Calculated with HSEsol in the unnamed code, the density and maximum zone-centre phonon frequency without LO shift of 9 crystals that contain platinum are collected in the table below.

| crystal | density (g/cm³) | max. phonon at Γ, no LO shift (cm⁻¹) |
|---|---|---|
| Fe2PtSn (F-43m) | 12.0 | 185.83 |
| Fe3Pt (Cu3Au type) | 11.5 | 262.90 |
| CoPtSi (half-Heusler) | 11.9 | 400.41 |
| PtRu3 (Cu3Au type) | 15.5 | 199.49 |
| Co3Pt (Cu3Au type) | 12.7 | 264.70 |
| PtSiGe (half-Heusler) | 9.9 | 260.63 |
| Al3Pt (Cu3Au type) | 7.8 | 356.03 |
| PdPtSi (half-Heusler) | 12.2 | 332.59 |
| PtRhSi (half-Heusler) | 12.6 | 367.89 |

Across the table, the maximum zone-centre phonon frequency without LO shift says little about the density. At 15.5 g/cm³, the density of PtRu3 is the highest in the set, and at 7.8 g/cm³, that of Al3Pt is the lowest.